**Calculated band gap, density and formation energy: crystals that contain oxygen**

Each row is one of 9 crystals that contain oxygen, with its band gap, density and formation energy as calculated with PBEsol in VASP. So with PBEsol, expect band gaps that are usually below what is measured.

| crystal | structure | band gap (eV) | density (g/cm³) | formation energy (eV/atom) |
|---|---|---|---|---|
| YMg2PO2 | I4/mmm | 0.00 | 3.78 | −2.25 |
| CsAgO | I4/mmm | 1.42 | 5.41 | −0.82 |
| TaBiSb2O10 | Amm2 | 0.86 | 5.46 | −1.43 |
| WTeO6 | P4cc | 0.28 | 6.41 | −1.53 |
| WGeO5 | Amm2 | 0.00 | 6.42 | −1.79 |
| RbPb2IO6 | Fm-3m | 1.99 | 7.46 | −0.84 |
| HfTiPb3O7 | I4mm | 1.33 | 9.43 | −2.24 |
| HfW2GeO8 | Immm | 0.00 | 9.44 | −2.24 |
| HfNbPb2O6 | Fm-3m | 0.00 | 9.61 | −2.35 |

Nothing in the table has a formation energy above that of CsAgO, −0.82 eV/atom, or below that of HfNbPb2O6, −2.35 eV/atom. Most of the time, the crystal with the higher formation energy is also the one with the larger band gap. Take WTeO6 and HfTiPb3O7, though. The formation energy of WTeO6 is higher, −1.53 eV/atom to −2.24 eV/atom, but its band gap, at 0.28 eV, is smaller than the 1.33 eV of HfTiPb3O7.